Values of volume per atom and minimum optical phonon frequency calculated for crystals that contain manganese

The table lists the volume per atom and minimum optical phonon frequency of 10 crystals that contain manganese, calculated with MACE-MPA-0 in MACE.

```
crystal            volume per atom (Å³)  min. optical phonon at Γ (cm⁻¹)
MnPtBi (P4_2/mmc)                 22.12                            52.75
Mn2Co3Pd3 (P-4m2)                 13.48                           101.98
MnNiAuGe (F-43m)                  15.00                            92.82
Mn2CdFe4Ge (R-3m)                 12.84                            88.63
MnCu3Sb2 (P4mm)                   17.00                            67.89
Mn3W3B4 (Amm2)                    10.02                           110.67
MnFeNi6 (Fm-3m)                   11.27                           136.99
MnCdBi2 (P4/nmm)                  25.08                           -38.44
Mn4Bi3As (P-6m2)                  21.49                            53.49
V2MnCoBi2 (R3m)                   17.84                            67.60
```

MnFeNi6 has the highest minimum optical phonon frequency in the table, at 136.99 cm⁻¹, and MnCdBi2 the lowest, at -38.44 cm⁻¹. Crystals with a larger volume per atom tend to have a lower minimum optical phonon frequency.

Compared with Mn2CdFe4Ge, Mn2Co3Pd3 has a larger volume per atom (13.48 Å³ against 12.84 Å³) but a higher minimum optical phonon frequency (101.98 cm⁻¹ against 88.63 cm⁻¹), contrary to the trend. The 4 crystals that contain bismuth have a mean minimum optical phonon frequency of 33.85 cm⁻¹, the others one of 99.83 cm⁻¹.

The phonon frequencies listed here follow the usual convention: imaginary frequencies appear as negative values, and their presence means the structure is not stable as given.